**Crystals of space group F222: calculated volume per atom and density**

The table lists the volume per atom and density of 11 crystals of space group F222, calculated with PBEsol in Quantum ESPRESSO. Mean atomic masses are obtained from the formula and are not results of the calculations.

```
crystal,mean atomic mass (u),volume per atom (Å³),density (g/cm³)
HfCoNiSi2,70,13.085,8.94
ZrVSi4,42,14.372,4.90
TiSiGe,50,14.627,5.62
TaWSi2Ge2,94,14.684,10.67
HfTiSi4,56,14.855,6.31
TiNbSi2Ge2,57,14.883,6.36
ZrNbSi4,49,15.206,5.40
ZrTiSi2Ge2,57,15.836,5.95
Cd2CuAuSi2,90,17.081,8.77
CuAuHg2Si2,120,17.532,11.33
GeSn,96,22.635,7.02
```

Crystals with a higher mean atomic mass tend to have a higher density as well. GeSn departs from this trend. Its mean atomic mass is higher than that of HfCoNiSi2 (96 u against 70 u), yet its density is lower (7.02 g/cm³ against 8.94 g/cm³). Although the atoms of GeSn are heavier on average, its volume per atom of 22.635 Å³, compared with 13.085 Å³ for HfCoNiSi2, gives it the lower density. The density spans from 4.90 g/cm³ for ZrVSi4 to 11.33 g/cm³ for CuAuHg2Si2. Crystals that contain zirconium, 3 in number, have a mean density of 5.42 g/cm³, whereas the others have one of 8.13 g/cm³.